Calculated density, elastic constant C33 and bulk modulus of crystals of four elements

Listed below are 12 crystals of four elements together with their density, elastic constant C33 and bulk modulus. Each value is the result of a MACE-MPA-0+D3(BJ) calculation performed in MACE 0.3.16.

```
crystal      structure  density (g/cm³)  C33 (GPa)  bulk modulus (GPa)
ZnBe3Se3S          R3m            4.244      168.2               87.79
WMo3TeS7          P3m1            6.181       61.9               64.36
PrSc3B4O12         R32            3.807      173.0              143.50
AlSiCN            P3m1            3.250      505.7              216.26
Al2AsPO8           I-4            2.502       52.5               19.36
ErYV2O8            I-4            5.609      204.3              145.90
Rb2LiFeF6        P-3m1            3.514       83.1               24.42
Sr2ZrSnO6         P4/m            5.784      310.9              146.64
Zn3Be2Se2S3        R3m            4.187      158.6               78.71
Al4AsP3O16         I-4            2.360       57.3               19.27
W2Mo2SeS7         P3m1            6.592       64.2               69.86
Li2Mg2CO           R3m            2.291      135.3               91.96
```

Crystals with a higher bulk modulus tend to have a higher elastic constant C33 as well, although the relation is not strict. The tendency does not hold for WMo3TeS7 and Rb2LiFeF6: with 64.36 GPa the bulk modulus of WMo3TeS7 is higher than the 24.42 GPa of Rb2LiFeF6, while the elastic constant C33 of WMo3TeS7, 61.9 GPa, is lower than that of Rb2LiFeF6, 83.1 GPa.

Calculations of this kind do not establish whether all of these crystals can be synthesised, and some of them exist only on paper.